**Values of density and mean nearest-neighbour distance across crystals of space group P-62m that contain silver**

The table below holds the density and mean nearest-neighbour distance of 8 crystals of space group P-62m that contain silver, obtained from PBEsol calculations performed in Quantum ESPRESSO 7.5.

| crystal | density (g/cm³) | mean nearest-neighbour distance (Å) |
|---|---|---|
| Ga2InAg3C3 | 7.173 | 2.068 |
| V3Ag2TeS6 | 5.625 | 2.372 |
| ZnNiAg | 9.253 | 2.462 |
| CaAgP | 5.179 | 2.719 |
| CaAgAs | 5.978 | 2.797 |
| K5AgS3 | 2.311 | 2.852 |
| K5AgSe3 | 2.803 | 2.954 |
| K5AgTe3 | 2.983 | 3.122 |

The largest mean nearest-neighbour distance belongs to K5AgTe3 (3.122 Å), the smallest to Ga2InAg3C3 (2.068 Å). A higher density mostly goes with a smaller mean nearest-neighbour distance. Compared with K5AgS3, K5AgTe3 has a higher density, 2.983 g/cm³ against 2.311 g/cm³, and nevertheless a larger mean nearest-neighbour distance, 3.122 Å against 2.852 Å. The mean nearest-neighbour distance grows steadily as one element descends its group: K5AgS3 2.852 Å, K5AgSe3 2.954 Å, K5AgTe3 3.122 Å.